**Computed formation energy and density of states near the Fermi level of crystals that contain oxygen**

We computed formation energy and density of states near the Fermi level with PBE in Quantum ESPRESSO for 8 crystals that contain oxygen, and the table gives the results.

\begin{tabular}{lrr}
\hline
crystal & formation energy (eV/atom) & DOS within 0.2 eV of the Fermi level (states/eV per atom) \\
\hline
SrCaAl2O6 (P4/mmm) & -2.5873 & 0.65 \\
Ba2GaAuO4 (P4/mmm) & -1.6154 & 0.15 \\
IrWO4 (Cmmm) & -1.3379 & 0.28 \\
LaCuSbO (P4/nmm) & -1.6697 & 0.32 \\
VRuO3 (R3c) & -1.5722 & 0.74 \\
NiSbO3 (P4mm) & -0.8149 & 0.40 \\
SrCaHfAlO6 (F-43m) & -2.9133 & 0.46 \\
Sr2PbO3 (Immm) & -1.9526 & 0.15 \\
\hline
\end{tabular}

There is no obvious pattern linking the density of states near the Fermi level to the formation energy in these results.